Calculated minimum direct gap, effective electron mass and mean nearest-neighbour distance of crystals of space group P3m1

Calculations with PBE in GPAW gave the minimum direct gap, effective electron mass and mean nearest-neighbour distance of the 9 crystals of space group P3m1 in this table.

<table>
<tr><th>crystal</th><th>minimum direct gap (eV)</th><th>electron mass (mₑ)</th><th>mean nearest-neighbour distance (Å)</th></tr>
<tr><td>ScAlO3</td><td>3.243</td><td>0.459</td><td>1.882</td></tr>
<tr><td>NaAuCl2</td><td>0.300</td><td>0.137</td><td>2.623</td></tr>
<tr><td>Zn5CdS6</td><td>1.516</td><td>0.163</td><td>2.368</td></tr>
<tr><td>CaMg2BiP</td><td>0.562</td><td>0.124</td><td>2.779</td></tr>
<tr><td>Pb2SbCl</td><td>0.703</td><td>0.348</td><td>3.059</td></tr>
<tr><td>Si3PbC4</td><td>1.111</td><td>0.346</td><td>1.925</td></tr>
<tr><td>Y2Al5BN8</td><td>2.248</td><td>0.336</td><td>1.885</td></tr>
<tr><td>Mg4TeSe3</td><td>1.658</td><td>0.194</td><td>2.620</td></tr>
<tr><td>Al2InN3</td><td>1.098</td><td>0.187</td><td>1.937</td></tr>
</table>

At 3.243 eV, the minimum direct gap of ScAlO3 is the largest. At 0.300 eV, that of NaAuCl2 is the smallest. Where the minimum direct gap is larger, the mean nearest-neighbour distance tends to be smaller.

An exception: Pb2SbCl has a larger minimum direct gap than NaAuCl2 (0.703 eV against 0.300 eV), and still its mean nearest-neighbour distance of 3.059 Å is larger than that of NaAuCl2, 2.623 Å. For the 3 crystals that contain aluminium, the mean minimum direct gap is 2.196 eV. For the rest it is 0.975 eV.